# Survey of Poisson's ratio, volume per atom and transverse speed of sound across crystals of space group Amm2

The Poisson's ratio, volume per atom and transverse speed of sound tabulated here were calculated for 19 crystals of space group Amm2. The calculations used MACE-MPA-0 and were run in MACE. The mean atomic mass is not a calculated result but follows directly from the chemical formula.

| crystal | mean atomic mass (u) | Poisson's ratio | volume per atom (Å³) | transverse speed of sound (km/s) |
|---|---|---|---|---|
| TiAl4Mo | 42.0 | 0.3138 | 15.388 | 3.63 |
| Sc3ZrHf2FeTe2 | 99.3 | 0.2974 | 21.431 | 2.21 |
| CoRh | 80.9 | 0.3072 | 12.850 | 3.02 |
| Ti5NiSi2B | 40.6 | 0.2535 | 13.845 | 4.27 |
| Ta2Co11NiMo2 | 78.8 | 0.3013 | 11.889 | 3.10 |
| Ge3SnPb3C | 121.3 | 0.3468 | 27.617 | 1.53 |
| Hf4Ti4CN7 | 63.5 | 0.2592 | 10.817 | 3.93 |
| AlCd2AgTe4 | 108.8 | 0.3525 | 34.426 | 1.49 |
| In2Au2SnSb | 144.0 | 0.4270 | 25.840 | 1.00 |
| Nb2Co5Ir | 84.1 | 0.3209 | 12.746 | 3.08 |
| ZnCoCu4Pb2Se8 | 89.0 | 0.3875 | 24.267 | 1.38 |
| Ba2Zr4SnPbO12 | 57.9 | 0.3087 | 15.329 | 3.00 |
| TaWSi2Ge2 | 94.4 | 0.2184 | 14.723 | 3.53 |
| Al2In2SbAs3 | 78.8 | 0.3118 | 27.799 | 2.28 |
| Al3BP3N | 24.8 | 0.2934 | 15.459 | 4.25 |
| Zr3CoPd2Ge3 | 84.8 | 0.2901 | 16.745 | 2.96 |
| MgFeS2O8 | 22.7 | 0.2575 | 11.995 | 3.42 |
| Hf2InTlO6 | 77.2 | 0.3023 | 20.611 | 1.89 |
| ZnCd3SeS3 | 72.2 | 0.3530 | 25.589 | 1.89 |

In terms of Poisson's ratio, In2Au2SnSb (0.4270) and TaWSi2Ge2 (0.2184) mark the two ends of the range. The Poisson's ratio and the transverse speed of sound broadly move in opposite directions: entries whose Poisson's ratio is higher mostly have a transverse speed of sound that is lower. One departure from the trend involves TiAl4Mo and Zr3CoPd2Ge3. The Poisson's ratio is 0.3138 for TiAl4Mo and 0.2901 for Zr3CoPd2Ge3, whereas the transverse speed of sound is 3.63 km/s and 2.96 km/s respectively, so the transverse speed of sound of TiAl4Mo is higher despite its higher Poisson's ratio. The transverse speeds of sound of TiAl4Mo and Al2In2SbAs3, at 3.63 km/s and 2.28 km/s, are well apart, even though their Poisson's ratios are nearly equal at 0.3138 and 0.3118. The 3 crystals that contain tin have a mean Poisson's ratio of 0.3608, against 0.3012 for the rest.